The table below lists the mean nearest-neighbour distance, elastic constant C11 and estimated Vickers hardness of 9 crystals that contain tin, calculated with r2SCAN in GPAW.

| crystal | structure | mean nearest-neighbour distance (Å) | C11 (GPa) | estimated Vickers hardness (GPa) |
|---|---|---|---|---|
| GeSn | wurtzite | 2.648 | 106.6 | 5 |
| GeSn | zinc blende | 2.650 | 90.3 | 6 |
| SiSn | P-6m2 | 2.486 | 127.4 | 6 |
| SiSn | P3m1 | 2.519 | 126.2 | 6 |
| SiSn | wurtzite | 2.600 | 126.3 | 6 |
| Si3Sn | P3m1 | 2.424 | 152.9 | 8 |
| Si5Sn | P3m1 | 2.390 | 163.5 | 9 |
| Si7Sn | P-43m | 2.402 | 147.4 | 9 |
| SnC | P6_3mc | 2.179 | 277.9 | 14 |

SnC has the highest elastic constant C11 in the table, at 277.9 GPa, whereas the lowest elastic constant C11 belongs to GeSn (zinc blende), at 90.3 GPa. On the whole, the mean nearest-neighbour distance is smaller where the elastic constant C11 is higher. The trend does not hold everywhere. Compare SiSn (wurtzite) and SiSn (P3m1), with an elastic constant C11 of 126.3 GPa and 126.2 GPa respectively. Although SiSn (wurtzite) has the higher elastic constant C11, its mean nearest-neighbour distance of 2.600 Å is larger than the 2.519 Å found for SiSn (P3m1).